Calculated maximum gap near the Fermi level, change in volume per atom and distance to the site's neighbours for point defects in crystals that contain silicon

The table contains 7 point defects in crystals that contain silicon together with their maximum gap near the Fermi level, change in volume per atom and distance to the site's neighbours, which were calculated with LDA in CP2K 2026.2.

| crystal | crystal structure | defect | max. gap near the Fermi level (eV) | change in volume (%) | mean distance to neighbours (Å) |
|---|---|---|---|---|---|
| Si3Ge2 | R-3m | B-doped, cell of 30 atoms | 0.36 | -2.80 | 2.0976 |
| SiGe | P-3m1 | 6.25% Ga, −1.2% biaxial strain in the (0001) plane | 0.22 | 0.30 | 2.3690 |
| Si7Ge6C | R3 | Al-doped, cell of 28 atoms | 0.38 | 0.65 | 2.3996 |
| Si3Ge | P2/m | Al-doped, cell of 32 atoms | 0.28 | 0.79 | 2.4067 |
| SiGe3 | C2/m | 4.17% Al | 0.26 | 0.32 | 2.4141 |
| Si5Ge3 | Pm | Sb-doped, cell of 32 atoms | 0.27 | 1.31 | 2.5672 |
| Si | Cmcm | Bi-doped, cell of 60 atoms | 0.25 | 1.07 | 2.6331 |

At the top end, the change in volume per atom of Sb-doped Si5Ge3 was 1.31 %. At the bottom end was B-doped Si3Ge2, with a change in volume per atom of -2.80 %. When the crystals were compared, those with a larger distance to the site's neighbours mostly also had a larger change in volume per atom. The trend was broken by SiGe3 with 4.17% Al and Al-doped Si7Ge6C: although the distance to the site's neighbours of SiGe3 with 4.17% Al (2.4141 Å) was larger than that of Al-doped Si7Ge6C (2.3996 Å), its change in volume per atom (0.32 %) was smaller than that of Al-doped Si7Ge6C (0.65 %).